Product of resistivity and mean free path, Fermi velocity and maximum zone-centre phonon frequency without LO shift for a set of crystals of two elements

We report the product of resistivity and mean free path, Fermi velocity and maximum zone-centre phonon frequency without LO shift of 7 crystals of two elements, calculated at the PBEsol level with VASP 6.6.1. The mean atomic mass is not a calculated result but follows from the formula.

| crystal | mean atomic mass (u) | resistivity × mean free path (×10⁻¹⁶ Ω m²) | mean Fermi velocity (×10⁵ m/s) | max. phonon at Γ, no LO shift (cm⁻¹) |
|---|---|---|---|---|
| CrH2 (fluorite) | 18.00 | 4.9 | 3.2 | 1405.15 |
| NbB2 (P6/mmm) | 38.18 | 6.1 | 8.4 | 808.70 |
| In3Au (Pmm2) | 135.36 | 7.2 | 12.4 | 130.99 |
| CoAu3 (Cu3Au type) | 162.46 | 8.4 | 2.0 | 169.88 |
| Al3Ni (P-6m2) | 34.91 | 9.8 | 6.0 | 353.86 |
| LaSe (rock salt) | 108.94 | 11.6 | 7.0 | 188.07 |
| YBi (rock salt) | 148.94 | 51.8 | 7.5 | 146.83 |

With 1405.15 cm⁻¹, the maximum zone-centre phonon frequency without LO shift of CrH2 is the highest in the set. At the other end, In3Au has 130.99 cm⁻¹. Where the maximum zone-centre phonon frequency without LO shift is higher, the mean atomic mass is usually lower. This does not hold for CoAu3 and In3Au: CoAu3 has the higher maximum zone-centre phonon frequency without LO shift (169.88 cm⁻¹ against 130.99 cm⁻¹), but its mean atomic mass is higher (162.46 u against 135.36 u).